## Gap between filled and empty levels and maximum atomic spin moment for a set of point defects in crystals that contain sulfur

This entry collects 7 point defects in crystals that contain sulfur. For each one, the gap between filled and empty levels and maximum atomic spin moment were calculated with WC, and the runs were done in SIESTA. Be aware that the structures were not relaxed with the same method. The relaxation was done earlier with PBE.

| crystal | crystal structure | defect | gap between filled and empty levels (eV) | max. spin moment of an atom (μB) |
|---|---|---|---|---|
| Sn2SeS3 | Ima2 | Fe-doped, cell of 24 atoms | 0.00 | 1.82 |
| Ca2CdHgS4 | P3m1 | 6.25% P | 0.16 | 0.73 |
| BaFe2S4 | I4/m | Ba vacancy, cell of 27 atoms | 0.00 | 2.41 |
| NaLi2PS4 | I-4 | As-doped, cell of 32 atoms | 0.35 | 0.62 |
| Cd4Hg2Te5S | P3m1 | Cd vacancy (site 4 of 4), cell of 35 atoms | 0.00 | 0.00 |
| HfSnS4 | Imma | P-doped, cell of 24 atoms | 0.19 | 0.64 |
| W2MoSeS5 | – | Br-doped, sheet, cell of 27 atoms | 0.14 | 0.35 |

Within this table, the gap between filled and empty levels and the maximum atomic spin moment look unrelated.